Results for crystals that contain sulfur: band gaps

This table lists the band gaps of 13 crystals that contain sulfur, calculated with r2SCAN in VASP 6.6.1. The crystal structures were relaxed with PBEsol before these calculations. The mean atomic mass is taken from the formula rather than from the calculations.

```
crystal	structure	mean atomic mass (u)	band gap (eV)
MgCd2S3	I-4m2	57.55	2.3
LaScS3	P3m1	56.01	2.2
KLaSn2S6	P4/mmm	60.78	0.0
ZrPbS	P4/nmm	110.16	0.0
GeSb2S4	I-4m2	63.48	0.0
CaLa3As3S	P-6m2	89.20	0.9
ZnGa2S4	Ama2	47.58	2.0
Zn6TeSeS4	P3m1	60.59	0.7
LiAlS2	P3m1	24.51	2.1
Ba2TiVS6	P-3m1	56.58	0.0
Ge2SeS	Pmc2_1	64.07	0.8
Na5InSe2S2	P2_1	45.18	2.3
Hg5SeS4	R3m	121.02	0.0
```

There is a general tendency here: the band gap is mostly smaller where the mean atomic mass is higher. Not every pair fits. The mean atomic mass of CaLa3As3S is higher than that of Ba2TiVS6 (89.20 u against 56.58 u), and still the band gap of CaLa3As3S is larger (0.9 eV against 0.0 eV).